We calculated the density of states near the Fermi level, work function and surface energy of 9 films that contain carbon with PBE. The runs were done in VASP. The table shows the results.

```
crystal,crystal structure,film,DOS within 0.2 eV of the Fermi level (states/eV per atom),work function (eV),surface energy (J/m²)
LaNiC2(010),Amm2,9.1 Å,0.478,3.380,1.524
Zr2CN(110),P4/mmm,4.7 Å,0.312,2.573,1.550
Si3GeC2(100),Imm2,4.9 Å,0.526,5.137,1.599
ZrHf2CN2(010),Imm2,4.6 Å,0.478,2.518,1.647
NbC(10-10),P6_3/mmc,12.8 Å,0.490,3.841,1.979
Hf4CN(010),Cmmm,11.4 Å,0.746,3.425,2.124
Nb3CN2(11-20),P-6m2,9.0 Å,0.520,4.037,2.704
VWC(100),Pmn2_1,7.4 Å,0.782,4.238,3.452
WC(11-20),WC type,4.4 Å,0.769,4.532,3.809
```

- The density of states near the Fermi level and the work function tend to rise together. A higher density of states near the Fermi level mostly goes with a larger work function.
- Compare Hf4CN(010) and Nb3CN2(11-20). Hf4CN(010) has a higher density of states near the Fermi level, 0.746 states/eV per atom against 0.520 states/eV per atom. Yet its work function is smaller, 3.425 eV against 4.037 eV.
- The trend likewise fails for VWC(100) and Si3GeC2(100). With 0.782 states/eV per atom, VWC(100) has a higher density of states near the Fermi level than Si3GeC2(100) at 0.526 states/eV per atom. But VWC(100) has a smaller work function: 4.238 eV against 5.137 eV.
- Split the table into the 4 crystals that contain nitrogen and the rest. The mean work function is 3.138 eV for the first group and 4.226 eV for the second.